Tabulated minimum direct gap, density and volume per atom for crystals that contain nitrogen

Here we turn to 10 crystals that contain nitrogen. Their minimum direct gap, density and volume per atom, as listed in the table, come from calculations with PBE+D3 performed in SIESTA 5.4.2. The column for mean atomic mass stands apart from the others, being derived from the formula rather than calculated.

| crystal | structure | minimum direct gap (eV) | mean atomic mass (u) | density (g/cm³) | volume per atom (Å³) |
|---|---|---|---|---|---|
| GaInN2 | Pmc2_1 | 0.43 | 53 | 6.4 | 13.780 |
| Ga3In2N5 | C2 | 0.62 | 51 | 6.3 | 13.327 |
| AlGa4N5 | I-4 | 2.19 | 38 | 5.4 | 11.458 |
| MgGeN2 | Pna2_1 | 2.55 | 31 | 4.3 | 12.165 |
| AlBAsN | P-6m2 | 0.71 | 32 | 3.2 | 16.591 |
| H4BrN | P-43m | 4.41 | 16 | 2.6 | 10.449 |
| NaNO3 | R-3c | 3.10 | 17 | 2.2 | 12.570 |
| LiH2N | Pccn | 3.14 | 6 | 1.3 | 7.170 |
| Li4HN | I4_1/a | 2.25 | 7 | 1.3 | 9.386 |
| LiH2N | Fddd | 3.39 | 6 | 1.3 | 7.581 |

Crystals with a higher mean atomic mass tend to have a larger volume per atom as well. The tendency is not without exceptions. Thus Ga3In2N5 has a higher mean atomic mass than AlBAsN (51 u against 32 u), yet its volume per atom is smaller: 13.327 Å³ compared with 16.591 Å³.